Below are 9 films with (010) faces that contain arsenic with their surface energy and band gap. All values come from PBEsol calculations run in VASP.

| crystal | crystal structure | film | surface energy (J/m²) | band gap (eV) |
|---|---|---|---|---|
| Mn2AsP(010) | Pmc2_1 | 5.9 Å | 2.270 | 0.00 |
| GaIn4AsP4(010) | Cm | 8.2 Å | 0.652 | 1.18 |
| AlGa2In2As5(010) | Cm | 6.2 Å | 0.679 | 0.36 |
| Ga3Bi2As(010) | Imm2 | 6.5 Å | 0.465 | 0.00 |
| AlAsN2O(010) | Cc | 11.6 Å | 1.563 | 2.18 |
| Al3Ga2As2P3(010) | Cm | 3.9 Å | 0.704 | 1.89 |
| Ni2AsP(010) | C2/m | 5.2 Å | 1.342 | 0.00 |
| AlGaIn3As5(010) | Cm | 8.4 Å | 0.601 | 0.99 |
| Al3In2As4P(010) | Imm2 | 8.2 Å | 0.721 | 0.92 |

At the two ends of the surface energy range are Mn2AsP(010), with 2.270 J/m², and Ga3Bi2As(010), with 0.465 J/m². The surface energy varies without a clear pattern when the crystals are ordered by band gap.